Sheets that contain tellurium compared by layer spacing, electron affinity and mean nearest-neighbour distance

Each of the 10 sheets that contain tellurium in the table has its layer spacing, electron affinity and mean nearest-neighbour distance listed, as calculated with rev-vdW-DF2 in VASP 6.6.1.

```
crystal                               form  layer spacing (Å)  electron affinity (eV)  mean nearest-neighbour distance (Å)
WTe2                  parallel, Te over Te               7.83                   3.787                                2.735
MoTe2        turned 180°, Te over a hollow               7.22                   4.022                                2.730
WMoTe2Se2                         2 layers               6.97                   4.068                                2.604
In2Te5                            2 layers               6.78                   4.286                                2.841
MnBi2Te4                          2 layers              13.74                   4.329                                2.990
GeSb2Te4                          2 layers              13.90                   4.376                                2.986
CrGeTe3                           2 layers               6.83                   4.856                                2.608
GaBi2SbTe6                        2 layers              10.30                   4.926                                2.914
BiSb3Te2Se4                       2 layers               9.79                   5.004                                2.873
VTe2               turned 180°, Te over Te               7.54                   5.175                                2.707
```

Crystals with a larger layer spacing mostly have a larger mean nearest-neighbour distance as well. VTe2 and In2Te5 go against this. The layer spacing is 7.54 Å for VTe2 and 6.78 Å for In2Te5, while the mean nearest-neighbour distance is 2.707 Å for VTe2 and 2.841 Å for In2Te5, so VTe2 has the smaller mean nearest-neighbour distance despite its larger layer spacing. MnBi2Te4 tops the table in mean nearest-neighbour distance with 2.990 Å, while WMoTe2Se2 comes last with 2.604 Å.